Tantalum vacancies: outward shift of the neighbours, maximum shift of a host atom and density of states near the Fermi level

The numbers below are calculated, not measured. They give outward shift of the neighbours, maximum shift of a host atom and density of states near the Fermi level for 7 tantalum vacancies, from LDA runs in the unnamed plane-wave code.

| crystal | crystal structure | defect | mean outward shift of neighbours (Å) | max. shift of a host atom (Å) | DOS within 0.4 eV of the Fermi level (states/eV per atom) |
|---|---|---|---|---|---|
| TaNbRu6 | C2/m | Ta vacancy, cell of 31 atoms | −0.08 | 0.105 | 1.099 |
| TaRe | Cmmm | Ta vacancy, cell of 31 atoms | −0.05 | 0.080 | 0.595 |
| TaC | WC type | Ta vacancy, cell of 35 atoms | 0.17 | 0.182 | 0.570 |
| Ta2Nb4C3 | Cm | Ta vacancy (site 2 of 2), cell of 26 atoms | 0.09 | 0.091 | 0.511 |
| Ta4GeC3 | P-43m | Ta vacancy, cell of 63 atoms | 0.11 | 0.506 | 0.417 |
| HfTa2C3 | Immm | Ta vacancy, cell of 29 atoms | 0.09 | 0.116 | 0.241 |
| TaNbN2 | Imm2 | Ta vacancy, cell of 31 atoms | 0.12 | 0.141 | 0.222 |

There is a rough trend. A larger outward shift of the neighbours mostly comes with a larger maximum shift of a host atom. It doesn't hold for every pair. The Ta vacancy in TaRe has an outward shift of the neighbours of −0.05 Å and the Ta vacancy in TaNbRu6 one of −0.08 Å. Still, the maximum shift of a host atom of the Ta vacancy in TaRe (0.080 Å) is smaller than that of the Ta vacancy in TaNbRu6 (0.105 Å).

The Ta vacancy in TaNbRu6 has the smallest outward shift of the neighbours here, −0.08 Å. At the other end is the Ta vacancy in TaC, with 0.17 Å. The 4 crystals that contain carbon have a mean outward shift of the neighbours of 0.12 Å. The others average 0.00 Å.